## Computed c-axis Drude plasma energy, mean nearest-neighbour distance and density for a set of crystals that contain ruthenium

For 10 crystals that contain ruthenium, the c-axis Drude plasma energy, mean nearest-neighbour distance and density were calculated with PBE. The program used was VASP. The table below shows the results.

```
crystal   structure  c-axis Drude plasma energy (eV)  mean nearest-neighbour distance (Å)  density (g/cm³)
BaRu2Bi2     I4/mmm                              2.6                                2.887             9.47
Al3Ru2       I4/mmm                              2.9                                2.558             6.81
SrRu2As2     I4/mmm                              3.3                                2.625             7.27
Co2AgRu        P3m1                              3.6                                2.513            10.10
Co3NiRu        I4mm                              4.1                                2.454             9.54
NiRu           P3m1                              4.5                                2.541            10.58
Al3CoRu2      P-3m1                              5.3                                2.536             7.30
CoRu          P-3m1                              6.5                                2.512            10.64
RuRe5         P-62m                              6.9                                2.730            19.40
IrRu          P-6m2                              7.3                                2.675            17.20
```

When the crystals are compared by c-axis Drude plasma energy, those with a higher c-axis Drude plasma energy mostly also have a higher density. Compare Al3CoRu2 and Co2AgRu. Al3CoRu2 has the higher c-axis Drude plasma energy, 5.3 eV against 3.6 eV. Its density, however, is lower: 7.30 g/cm³ against 10.10 g/cm³.